Maximum zone-centre phonon frequency without LO shift, elastic constant C44 and shear modulus for a set of crystals of space group R3m

Below you will find 14 crystals of space group R3m, together with their maximum zone-centre phonon frequency without LO shift, elastic constant C44 and shear modulus. These numbers were calculated using UPET and PET-OMat-S.

| crystal | max. phonon at Γ, no LO shift (cm⁻¹) | C44 (GPa) | shear modulus (GPa) |
|---|---|---|---|
| Zn2Hg6Te6SeS | 243.2 | 11 | 14 |
| CuHgTeS | 309.1 | 15 | 12 |
| Li4NiHg2Sn | 360.8 | 17 | 20 |
| In7As6P | 293.8 | 23 | 27 |
| InNi2BiSb2 | 171.7 | 24 | 19 |
| Al2GaIn2As5 | 354.1 | 28 | 32 |
| MgGeSeS | 255.2 | 28 | 31 |
| Ga4InAs5 | 255.2 | 29 | 33 |
| Pb4TeSe2S | 187.1 | 35 | 22 |
| Mn2NiPdSb2 | 220.8 | 41 | 41 |
| ZnAl3C3 | 701.3 | 67 | 73 |
| Hf2Nb2N3 | 567.1 | 81 | 96 |
| B7Sb2As2P3 | 770.2 | 101 | 109 |
| Si6GeC7 | 907.4 | 152 | 177 |

Broadly speaking, where the elastic constant C44 is higher, the shear modulus is higher as well. Not every pair follows this. The shear modulus of Pb4TeSe2S (22 GPa) is lower than that of Al2GaIn2As5 (32 GPa), even though Pb4TeSe2S has a higher elastic constant C44, 35 GPa against 28 GPa. Of the crystals in the table, Si6GeC7 has the highest elastic constant C44, at 152 GPa, and Zn2Hg6Te6SeS has the lowest, at 11 GPa.